**Calculated density of states near the Fermi level, formation energy and mean nearest-neighbour distance of crystals that contain niobium**

Listed here are density of states near the Fermi level, formation energy and mean nearest-neighbour distance for 8 crystals that contain niobium. The values were obtained from calculations with PBEsol in SIESTA. Values of mean atomic mass are taken from the formula and were not calculated.

| crystal | structure | mean atomic mass (u) | DOS within 0.2 eV of the Fermi level (states/eV per atom) | formation energy (eV/atom) | mean nearest-neighbour distance (Å) |
|---|---|---|---|---|---|
| Nb4W3 | R3m | 131.9 | 0.962 | 0.36 | 2.74 |
| NbVN2 | P-6m2 | 43.0 | 0.155 | −1.53 | 2.11 |
| TaNbC2 | P-3m1 | 74.5 | 0.458 | −0.32 | 2.26 |
| Hf2Nb3C5 | R-3m | 69.6 | 0.303 | −0.85 | 2.25 |
| Sr2HfNbO6 | P4/mmm | 54.3 | 0.209 | −3.31 | 2.19 |
| TaNbSi2 | Pmm2 | 82.5 | 0.375 | −0.39 | 2.64 |
| Nb2CN | P-3m1 | 53.0 | 0.428 | −1.09 | 2.21 |
| Li2NbAgO4 | P-6m2 | 34.8 | 0.194 | −1.67 | 2.00 |

- In general, the mean atomic mass is higher where the mean nearest-neighbour distance is larger.
- Not all crystals follow this pattern. For Nb2CN, the mean nearest-neighbour distance is 2.21 Å and thus larger than the 2.19 Å of Sr2HfNbO6, while the mean atomic mass of Nb2CN (53.0 u) is lower than that of Sr2HfNbO6 (54.3 u).
- Of the listed crystals, Nb4W3 has the largest mean nearest-neighbour distance, at 2.74 Å, and Li2NbAgO4 the smallest, at 2.00 Å.